Calculated isotopically pure lattice thermal conductivity at 300 K, formation energy and lattice parameter a for 8 crystals of space group I-42m are tabulated here. Method: PBEsol, program: VASP.

```
crystal    lattice thermal conductivity at 300 K, single isotopes (W/(m K))  formation energy (eV/atom)  a (Å)
B4Sb3As                                                                 218                      0.2968   5.12
Al3InSb4                                                                 16                     -0.1013   6.25
Al3InAs4                                                                 21                     -0.3727   5.78
Al3InP4                                                                  25                     -0.4798   5.57
MgZn3Te4                                                                 12                     -0.4937   6.17
CaLi2GeO4                                                                 7                     -2.3507   5.13
Zr3HfO8                                                                   4                     -3.5675   5.06
ZrHf3O8                                                                   4                     -3.6168   5.04
```

The isotopically pure lattice thermal conductivity at 300 K drops steadily down the group: Al3InP4 25 W/(m K), Al3InAs4 21 W/(m K), Al3InSb4 16 W/(m K). Where the formation energy is higher, the isotopically pure lattice thermal conductivity at 300 K is higher in most cases. The comparison between Al3InSb4 and Al3InP4 breaks the pattern. The formation energy is -0.1013 eV/atom for Al3InSb4 and -0.4798 eV/atom for Al3InP4, but the isotopically pure lattice thermal conductivity at 300 K of Al3InSb4, 16 W/(m K), is lower than the 25 W/(m K) found for Al3InP4.